# Calculated shear modulus and elastic constant C11 for crystals that contain nickel

I ran MACE-MPA-0 calculations in MACE 0.3.16 for 12 crystals that contain nickel, and the table collects the resulting shear modulus and elastic constant C11.

| crystal | shear modulus (GPa) | C11 (GPa) |
|---|---|---|
| KNi2Hg9 (P6/mmm) | 7.6 | 43 |
| CaNi2Se4 (spinel) | 9.7 | 63 |
| GaNi3 (Cu3Au type) | 72.8 | 219 |
| AlFeNiRu (F-43m) | 71.8 | 243 |
| CoNi4Si10 (R-3m) | 55.8 | 256 |
| Ni6PtSn (P4/mmm) | 83.6 | 266 |
| ZnCr2Ni3 (P4/mmm) | 88.4 | 274 |
| CoNiCu (P3m1) | 80.0 | 304 |
| Ni3Pd (P-6m2) | 76.6 | 314 |
| Co3Ni3PtW (P-4m2) | 111.7 | 322 |
| HfNbNi6 (P-6m2) | 88.0 | 337 |
| FeCo2Ni2Pt3 (P4mm) | 86.7 | 365 |

I see a general tendency for the shear modulus to be higher when the elastic constant C11 is higher. It is a tendency, not a law. The rule does not hold for CoNi4Si10 compared with GaNi3. Its elastic constant C11 is higher (256 GPa versus 219 GPa), but its shear modulus is lower (55.8 GPa versus 72.8 GPa). A further case is Ni3Pd compared with Ni6PtSn. Here Ni3Pd has the higher elastic constant C11 (314 GPa, against 266 GPa for Ni6PtSn), and still its shear modulus of 76.6 GPa is lower than the 83.6 GPa I obtained for Ni6PtSn.

These calculations do not show which of the crystals can be made in practice. Some of them exist only on paper.